I calculated the minimum direct gap and electron affinity of 10 films with (110) faces with revPBE in SIESTA 5.4.2, and the table below lists the results. Before these calculations I relaxed the structures with PBE.

| crystal | crystal structure | film | minimum direct gap (eV) | electron affinity (eV) |
|---|---|---|---|---|
| KCl(110) | – | 11 Å, K at the surface | 4.744 | 0.5 |
| K3Ag2Cl5(110) | – | 11 Å, Ag at the surface | 2.561 | 4.1 |
| TaBiO4(110) | I4_1/amd | 10.6 Å | 3.000 | 4.1 |
| Sc4InN5(110) | I4/mmm | 9.1 Å | 0.913 | 2.6 |
| Pb2SeS(110) | P4/mmm | 9.2 Å | 0.848 | 3.5 |
| LaSO(110) | Cmce | 5.4 Å | 2.294 | 1.5 |
| TiSiO4(110) | I4_1md | 8.8 Å | 2.261 | 5.2 |
| SiC(110) | zinc blende | 13.9 Å, H-capped | 1.811 | 3.3 |
| Ca3BN3(110) | P4/mmm | 10.1 Å | 1.092 | 1.2 |
| K3Na2Cl5(110) | – | 11 Å, Na at the surface | 4.181 | 1.7 |

I see no clear relation between the electron affinity and the minimum direct gap in this table.